# Net spin moment per atom and basal-plane Drude plasma energy across a set of crystals of space group P3m1

The table below lists the net spin moment per atom and basal-plane Drude plasma energy of 14 crystals of space group P3m1. All values were calculated with PBE in VASP.

```
crystal  net moment per atom (μB)  basal-plane Drude plasma energy (eV)
Fe2NiCu                       1.4                                 5.809
Co2AgRh                       1.0                                 6.321
CoRh                          0.9                                 6.306
Co2CuAg                       0.8                                 6.615
Co2AgRu                       0.8                                 5.879
AlCo2Cu                       0.8                                 5.038
CoCuPd                        0.7                                 6.149
MnFe2Ni                       0.6                                 5.335
CrWN2                         0.5                                 3.203
MnFe2Co                       0.4                                 5.665
AlCoCu                        0.4                                 4.643
CoPdGe                        0.4                                 4.468
TiCrC                         0.2                                 2.880
CoNiSi                        0.0                                 4.130
```

Among these crystals, the basal-plane Drude plasma energy is highest for Co2CuAg (6.615 eV) and lowest for TiCrC (2.880 eV). On the whole, the basal-plane Drude plasma energy tends to be higher where the net spin moment per atom is larger. Fe2NiCu departs from this tendency: its net spin moment per atom is larger than that of Co2CuAg (1.4 μB against 0.8 μB), yet its basal-plane Drude plasma energy is lower (5.809 eV against 6.615 eV). AlCo2Cu and CoCuPd also go against the tendency. Although AlCo2Cu has a larger net spin moment per atom than CoCuPd, at 0.8 μB versus 0.7 μB, the basal-plane Drude plasma energy of AlCo2Cu is lower, with 5.038 eV against 6.149 eV for CoCuPd.